**Crystals of space group R3m: formation energy, maximum zone-centre phonon frequency without LO shift, minimum optical phonon frequency and minimum direct gap**

Here we compare 13 crystals of space group R3m. We calculate their formation energy, maximum zone-centre phonon frequency without LO shift, minimum optical phonon frequency and minimum direct gap with PBEsol, using VASP 6.6.1.

| crystal | formation energy (eV/atom) | max. phonon at Γ, no LO shift (cm⁻¹) | min. optical phonon at Γ (cm⁻¹) | minimum direct gap (eV) |
|---|---|---|---|---|
| B5As2P3 | -0.252 | 792.7 | 105.64 | 2.57 |
| NaBrO3 | -0.657 | 772.1 | -56.64 | 3.30 |
| MgSc2O4 | -3.300 | 650.4 | 109.41 | 3.30 |
| ZnBe3SeS3 | -0.897 | 614.4 | 63.21 | 2.61 |
| LiInS2 | -0.894 | 418.4 | 90.60 | 1.92 |
| Mg2PCl | -0.828 | 395.3 | 67.63 | 0.17 |
| Ga4InP5 | -0.341 | 381.5 | 45.47 | 1.10 |
| Ga4AsP3 | -0.374 | 373.9 | 59.33 | 1.22 |
| Zn2PI | -0.330 | 351.7 | 44.89 | 0.79 |
| Na2Li2TeSe | -0.990 | 275.3 | 56.39 | 2.07 |
| CdPbTe2 | -0.217 | 142.1 | 14.01 | 1.32 |
| CdPb3Te2Se2 | -0.420 | 140.6 | 39.89 | 0.55 |
| Ag2IBr | -0.360 | 138.1 | 17.61 | 0.89 |

On the whole, the crystals with the larger minimum direct gap also have the higher maximum zone-centre phonon frequency without LO shift. The tendency fails for CdPbTe2 against Mg2PCl: the minimum direct gap of CdPbTe2 is larger (1.32 eV versus 0.17 eV), and still its maximum zone-centre phonon frequency without LO shift is lower (142.1 cm⁻¹ versus 395.3 cm⁻¹).

A negative value in this phonon table stands for an imaginary frequency, and an imaginary frequency means the structure is not stable in this form. These calculations do not show which of the crystals can actually be made, and some are known only on paper.